### The minimum direct gaps of crystals of space group Pm

We calculated the minimum direct gaps for 8 crystals of space group Pm with PBEsol in GPAW. The results are given in the table. Before these calculations, the crystal structures had been relaxed with PBE. Only the mean atomic mass was independent of the calculations, being fixed by the formula of each crystal.

```
crystal     mean atomic mass (u)  minimum direct gap (eV)
TaSbS5                      66.1                      0.2
Si2PbN4                     45.6                      0.8
SiGe2Sn3N8                  45.8                      0.8
Mg2ZnCdO4                   36.3                      1.1
Si2Ge3PbN8                  42.4                      1.2
Ta3VO10                     53.8                      1.5
Si5PbN8                     32.8                      1.6
ScAlGa2N4                   33.4                      2.6
```

In this set, the minimum direct gap ranged from 0.2 eV for TaSbS5 to 2.6 eV for ScAlGa2N4. As a rule, though not without exceptions, the crystals with the higher mean atomic mass were those with the smaller minimum direct gap. Comparing Ta3VO10 with Si2PbN4 gave a counterexample. The mean atomic mass of Ta3VO10, 53.8 u, was higher than that of Si2PbN4, 45.6 u, whereas its minimum direct gap, 1.5 eV, was larger than the 0.8 eV found for Si2PbN4. A useful comparison was that of Si5PbN8 with ScAlGa2N4. Their mean atomic masses of 32.8 u and 33.4 u were almost equal, while their minimum direct gaps of 1.6 eV and 2.6 eV were not. Whether all of these crystals can actually be made was not settled by the calculations, and some of them exist only on paper.